Films with (11-20) faces that contain cobalt: surface energy and mean nearest-neighbour distance

For 9 films with (11-20) faces that contain cobalt, the surface energy and mean nearest-neighbour distance were calculated with MACE-MPA-0 in MACE and are given in the table.

| crystal | crystal structure | film | surface energy (J/m²) | mean nearest-neighbour distance (Å) |
|---|---|---|---|---|
| CoNiPt2Si2(11-20) | R3m | 5.8 Å | 1.65 | 2.28 |
| CoCu3(11-20) | R-3m | 7.5 Å | 1.71 | 2.44 |
| AlCo(11-20) | R-3m | 9.4 Å | 1.85 | 2.42 |
| Hf2CoAuSn2(11-20) | R3m | 4.4 Å | 1.31 | 2.56 |
| FeCo(11-20) | R-3m | 7.6 Å | 2.37 | 2.45 |
| CoNiSi4(11-20) | R-3m | 3.8 Å | 1.46 | 2.31 |
| Co2Pd(11-20) | CdI2 type | 5.3 Å | 1.81 | 2.42 |
| CoIrSi4(11-20) | R-3m | 5.8 Å | 1.50 | 2.31 |
| CoAg(11-20) | WC type | 6.8 Å | 0.86 | 2.48 |

A surface energy of 2.37 J/m² is calculated for FeCo(11-20), the highest value in the table. The lowest, 0.86 J/m², belongs to CoAg(11-20). No systematic connection between the surface energy and the mean nearest-neighbour distance can be made out from the values listed.